Exercise on point defects in crystals that contain platinum: maximum gap near the Fermi level and maximum shift of a host atom

Using the unnamed code at the r2SCAN level, we computed the maximum gap near the Fermi level and maximum shift of a host atom of 17 point defects in crystals that contain platinum. The table collects these results.

| crystal | crystal structure | defect | max. gap near the Fermi level (eV) | max. shift of a host atom (Å) |
|---|---|---|---|---|
| CdPtF6 | R-3 | Cd vacancy, cell of 31 atoms | 2.2 | 0.096 |
| Cs2PtCl3F3 | Fmm2 | Cl vacancy (site 2 of 2), cell of 35 atoms | 1.7 | 0.188 |
| K2PtCl4 | P4/mmm | Cl vacancy, cell of 27 atoms | 1.4 | 0.157 |
| Cs2PtCl6 | Fm-3m | Pt vacancy, cell of 35 atoms | 1.4 | 1.092 |
| Ca2PtO4 | Pbam | O vacancy (next to 4 Ca and 1 Pt), cell of 27 atoms | 1.3 | 0.243 |
| Hf2AlPt2Sb | I-42d | Sb-on-Al antisite, cell of 24 atoms | 1.1 | 0.078 |
| PtSn3SeS7 | R3m | Pt-on-Sn antisite, cell of 24 atoms | 1.0 | 0.171 |
| TiPtGe | R3m | O interstitial, −0.5% biaxial strain in the (111) plane, cell of 25 atoms | 0.8 | 0.501 |
| Ti2InPt2Sb | I-42d | In-on-Ti antisite, cell of 24 atoms | 0.8 | 0.103 |
| ZrPtSn2Se4S4 | – | Sn vacancy, sheet, cell of 35 atoms | 0.7 | 1.143 |
| Hf2InPt2Sb | I-42d | In vacancy, cell of 23 atoms | 0.6 | 0.086 |
| Pt2TeSe3 | – | Pt-on-Te antisite, sheet, cell of 24 atoms | 0.6 | 0.490 |
| YPtSb | half-Heusler | Pt vacancy, cell of 47 atoms | 0.4 | 0.169 |
| TiPtSn | half-Heusler | Sn vacancy, cell of 23 atoms | 0.3 | 0.025 |
| Ti2Pt2SiGe | R3m | Ge vacancy, cell of 23 atoms | 0.2 | 0.066 |
| PtSbAs | P2_13 | Pt-on-As antisite, cell of 48 atoms | 0.2 | 0.142 |
| Na2PtC2 | P-3m1 | Cu interstitial, cell of 31 atoms | 0.2 | 0.522 |

The maximum gap near the Fermi level does not follow the maximum shift of a host atom in any recognisable way in this set. If we take only the 3 crystals that contain chlorine, we find a mean maximum gap near the Fermi level of 1.5 eV, compared with 0.7 eV for all others.